r2SCAN calculations in GPAW 26.7.0 give the electron affinity, ionisation energy and minimum direct gap of the 9 films with (110) faces that contain carbon listed here.

```
crystal       crystal structure              film  electron affinity (eV)  ionisation energy (eV)  minimum direct gap (eV)
SiC(110)            zinc blende   4.6 Å, H-capped                     2.3                   5.431                     3.32
SrC2(110)                I4/mmm             5.8 Å                     2.5                   4.836                     3.00
SnC(110)            zinc blende   5.3 Å, H-capped                     2.2                   4.827                     2.82
C(110)                  diamond  18.9 Å, H-capped                     0.6                   2.952                     2.35
CaC2(110)                I4/mmm            13.5 Å                     3.4                   5.157                     2.01
HfSi2C3(110)             Cmc2_1             5.0 Å                     2.4                   3.724                     1.43
Si2GeC(110)               I-42d             3.5 Å                     4.2                   5.123                     1.26
Ge3C2(110)                 Imm2            11.4 Å                     4.5                   4.780                     0.38
TaC(110)            zinc blende             6.8 Å                     4.0                   4.334                     0.33
```

Of all entries, SiC(110) has the largest minimum direct gap (3.32 eV) and TaC(110) the smallest (0.33 eV). The minimum direct gap mostly falls as the electron affinity rises: a larger electron affinity tends to mean a smaller minimum direct gap. Against this tendency, SiC(110) has a larger electron affinity than C(110) (2.3 eV against 0.6 eV) and yet a larger minimum direct gap (3.32 eV against 2.35 eV).